**Electron affinity and ionisation energy of films with (11-20) faces: Calculated Values**

For 14 films with (11-20) faces, the electron affinity and ionisation energy were calculated with PBE+D3(BJ) using SIESTA, and the table gives the results. The crystal structures were relaxed beforehand with PBE.

| crystal | crystal structure | film | electron affinity (eV) | ionisation energy (eV) |
|---|---|---|---|---|
| SrMg2N2(11-20) | P-3m1 | 7.3 Å | 2.10 | 2.8 |
| ZnS(11-20) | R3m | 5.8 Å | 2.99 | 6.0 |
| ZnCdTe2(11-20) | P3m1 | 9.0 Å | 3.39 | 5.3 |
| LiInTe2(11-20) | P3m1 | 4.6 Å | 3.55 | 5.7 |
| Zn3CdS4(11-20) | P3m1 | 9.8 Å | 3.55 | 6.0 |
| BeCdTeSe(11-20) | P3m1 | 10.4 Å | 3.72 | 5.5 |
| MgHgTeSe(11-20) | R3m | 9.0 Å | 3.77 | 5.4 |
| MgZnO2(11-20) | R-3m | 6.1 Å | 3.80 | 4.7 |
| Al2Ga3As5(11-20) | R3m | 8.1 Å | 3.87 | 5.0 |
| AlGaCu2O4(11-20) | P-3m1 | 7.4 Å | 3.88 | 4.9 |
| Cd5Se2S3(11-20) | R3m | 8.5 Å | 4.09 | 5.8 |
| AlGaPN(11-20) | R3m | 7.1 Å | 4.30 | 5.3 |
| Mg2ZnCdO4(11-20) | R3m | 7.8 Å | 4.33 | 5.7 |
| Al2Ga3As4P(11-20) | R3m | 6.0 Å | 4.76 | 5.2 |

The electron affinity ranges from 2.10 eV for SrMg2N2(11-20) to 4.76 eV for Al2Ga3As4P(11-20). Sorting by the ionisation energy leaves the electron affinity without a clear pattern. For the rest of the table the mean electron affinity is 3.53 eV, compared with 4.20 eV for the 4 crystals that contain gallium.